Calculated minimum direct gap, ionisation energy and electron affinity of films with (010) faces

The table below gives the minimum direct gap, ionisation energy and electron affinity of 6 films with (010) faces. All values were obtained from BEEF-vdW calculations carried out in VASP. The structures were not relaxed in this step but had already been optimised with HSE06.

| crystal | crystal structure | film | minimum direct gap (eV) | ionisation energy (eV) | electron affinity (eV) |
|---|---|---|---|---|---|
| BaMgF4(010) | Cmc2_1 | 14.6 Å | 6.45 | 8.227 | 1.8 |
| SnPb4TeSe4(010) | R3m | 8.7 Å | 0.99 | 4.734 | 3.8 |
| Pb2TeSe(010) | C2/m | 4.4 Å | 1.45 | 4.979 | 3.7 |
| Mg2Cd3Te3Se2(010) | Cm | 4.5 Å | 2.28 | 5.954 | 3.7 |
| Ba2ZnAsN(010) | P2_1/m | 4.1 Å | 0.56 | 2.671 | 2.1 |
| Ba3MoO6(010) | C2/m | 6.0 Å | 2.02 | 4.576 | 2.6 |

The highest ionisation energy in the table is that of BaMgF4(010) (8.227 eV), and the lowest is that of Ba2ZnAsN(010) (2.671 eV). In general, the minimum direct gap tends to be larger where the ionisation energy is higher. The comparison of SnPb4TeSe4(010) with Ba3MoO6(010) runs counter to this trend. Although SnPb4TeSe4(010) has the higher ionisation energy of the two (4.734 eV against 4.576 eV), its minimum direct gap is smaller (0.99 eV against 2.02 eV).